Results for point defects in crystals that contain selenium: distance to the site's neighbours, change in volume per atom and substitution energy

Here you'll find 15 point defects in crystals that contain selenium. For each, the distance to the site's neighbours, change in volume per atom and substitution energy were calculated with PET-OMat-S+D3(BJ) in UPET.

| crystal | crystal structure | defect | mean distance to neighbours (Å) | change in volume (%) | substitution energy (eV) |
|---|---|---|---|---|---|
| MoSe2 | P6_3/mmc | Bi-doped, cell of 24 atoms | 2.80 | 4.6 | 4.73 |
| Hf2Si2SeS | P4mm | C-doped, cell of 24 atoms | 2.35 | -1.4 | 4.06 |
| Hf2Se3S | P3m1 | Bi-doped, cell of 24 atoms | 2.98 | 2.3 | 3.51 |
| Hf3SeS5 | P3m1 | Sb-doped, cell of 36 atoms | 2.90 | 1.0 | 3.34 |
| WSe2 | P6_3/mmc | Ir-doped, cell of 24 atoms | 2.55 | 0.2 | 2.48 |
| Mo4Se3S5 | P3m1 | Fe-doped, cell of 36 atoms | 2.30 | -0.9 | 2.38 |
| ScAlSe3 | P3m1 | Pb-doped, cell of 35 atoms | 2.84 | 3.2 | 1.75 |
| TiSn2Se5S | P3m1 | Sb-doped, cell of 36 atoms | 2.95 | 0.5 | 1.41 |
| W4TeSe7 | P3m1 | I-doped, cell of 48 atoms | 2.74 | 1.1 | 1.32 |
| MoSeS | P-3m1 | Re-doped, −3% biaxial strain in the (0001) plane, cell of 24 atoms | 2.44 | 0.2 | 1.12 |
| SbSeBr | Pnma | I-doped, cell of 24 atoms | 3.14 | 1.2 | 0.33 |
| GeSnSe3S | P3m1 | Bi-doped, cell of 24 atoms | 2.84 | 3.9 | 0.18 |
| In4Se3S | P3m1 | Cl-doped, cell of 32 atoms | 2.73 | 1.1 | -0.01 |
| InSb3Te4Se2 | P1 | S-doped, cell of 30 atoms | 2.67 | -0.3 | -0.05 |
| WMoSe4 | P-6m2 | Ta-doped, cell of 24 atoms | 2.56 | 0.5 | -0.86 |

In most cases, the crystals with a larger distance to the site's neighbours also show a larger change in volume per atom. Compare Sb-doped TiSn2Se5S with Bi-doped MoSe2. Although the distance to the site's neighbours of Sb-doped TiSn2Se5S is larger (2.95 Å against 2.80 Å), its change in volume per atom is smaller, at 0.5 % against 4.6 %. The largest change in volume per atom in the table belongs to Bi-doped MoSe2, at 4.6 %, and the smallest change in volume per atom belongs to C-doped Hf2Si2SeS, at -1.4 %. The defect energies are for neutral defects, with atoms taken from or given to the pure elements.